### Crystals that contain nickel compared by net spin moments per atom

For 13 crystals that contain nickel, the net spin moments per atom given here were calculated with LDA, using FLEUR MaX-R8.1. All structures used here were previously relaxed with PBEsol. While the other quantities are calculated, the mean atomic mass is fixed by the chemical formula.

| crystal | structure | mean atomic mass (u) | net moment per atom (μB) |
|---|---|---|---|
| Fe4Co3Ni | Im-3m | 57 | 2.04 |
| Fe3Ni4Pt | P4/mmm | 75 | 1.35 |
| FeCoNiPd | Pmmm | 70 | 1.35 |
| Co3Ni | C2/m | 59 | 1.32 |
| CoNi | P4/mmm | 59 | 1.12 |
| Fe2NiSi | F-43m | 50 | 1.03 |
| CrFeNiCu | P4mm | 58 | 0.60 |
| Ni4Rh | Immm | 68 | 0.58 |
| KNiF3 | cubic perovskite | 31 | 0.36 |
| CoNiO2 | R-3m | 37 | 0.25 |
| MnFeNi2 | Imm2 | 57 | 0.00 |
| NiCu | WC type | 61 | 0.00 |
| MnFeNiPt | Pmmm | 91 | 0.00 |

The values of the mean atomic mass and of the net spin moment per atom appear largely unrelated in the present selection. Although the mean atomic mass of Fe4Co3Ni (57 u) is close to that of CrFeNiCu (58 u), their net spin moment per atom values, 2.04 μB and 0.60 μB, are distinctly different. Separating the 5 crystals that contain cobalt from the others gives mean net spin moment per atom values of 1.22 μB and 0.49 μB respectively.